**Bulk modulus, formation energy, shear modulus and transverse speed of sound for a set of crystals that contain sulfur**

Below are calculated values of bulk modulus, formation energy, shear modulus and transverse speed of sound for 19 crystals that contain sulfur. The calculations used PET-OMat-S in UPET.

\begin{tabular}{lrrrr}
\hline
crystal & bulk modulus (GPa) & formation energy (eV/atom) & shear modulus (GPa) & transverse speed of sound (km/s) \\
\hline
HfAu2S3 (Cc) & 5.8 & -0.683 & 5 & 0.85 \\
Hg8Te3Se4S (P3m1) & 38.3 & -0.154 & 13 & 1.33 \\
Pb8Te3SeS4 (Pm) & 32.6 & -0.483 & 17 & 1.48 \\
GaAgHg2SeS3 (Cm) & 50.6 & -0.317 & 17 & 1.67 \\
Pb4TeSeS2 (C2/m) & 47.1 & -0.505 & 22 & 1.69 \\
MnCu3Se2S2 (Cmm2) & 30.8 & -0.339 & 15 & 1.82 \\
AlAgTeS (I2\_12\_12\_1) & 43.7 & -0.533 & 16 & 1.83 \\
Nb4FeS8 (F-43m) & 79.5 & -0.899 & 16 & 1.86 \\
Mg8Te3Se4S (P3m1) & 40.0 & -1.107 & 13 & 2.02 \\
ZnCuSeS (P3m1) & 66.9 & -0.442 & 22 & 2.10 \\
MgZnCd2Se2S2 (Fmm2) & 51.8 & -0.827 & 20 & 2.12 \\
Mg6TeSe4S (P3m1) & 43.2 & -1.195 & 15 & 2.20 \\
Mg6Se5S (Cm) & 45.9 & -1.276 & 15 & 2.26 \\
Zn4TeSe2S (P1) & 53.2 & -0.646 & 26 & 2.27 \\
Zn4Be2TeSe3S2 (Cm) & 59.9 & -0.675 & 32 & 2.64 \\
Zn4CdS5 (R3m) & 64.9 & -0.766 & 29 & 2.64 \\
Al4SeS3 (Pm) & 31.1 & -0.780 & 18 & 2.72 \\
Sc3MnS4 (Pm-3m) & 92.7 & -1.544 & 42 & 3.34 \\
TiSiS4 (I4\_1/amd) & 79.5 & -0.759 & 40 & 3.75 \\
\hline
\end{tabular}

The transverse speed of sound ranges from 0.85 km/s for HfAu2S3 to 3.75 km/s for TiSiS4. Where the shear modulus is higher, the transverse speed of sound is mostly higher too. Pb4TeSeS2 has a higher shear modulus than Mg6Se5S, at 22 GPa against 15 GPa. Yet its transverse speed of sound is lower, at 1.69 km/s against 2.26 km/s. One more exception comes from Pb8Te3SeS4 and Mg8Te3Se4S. Although the shear modulus of Pb8Te3SeS4 is higher at 17 GPa, compared with 13 GPa for Mg8Te3Se4S, the transverse speed of sound of Pb8Te3SeS4 is lower at 1.48 km/s, compared with 2.02 km/s for Mg8Te3Se4S.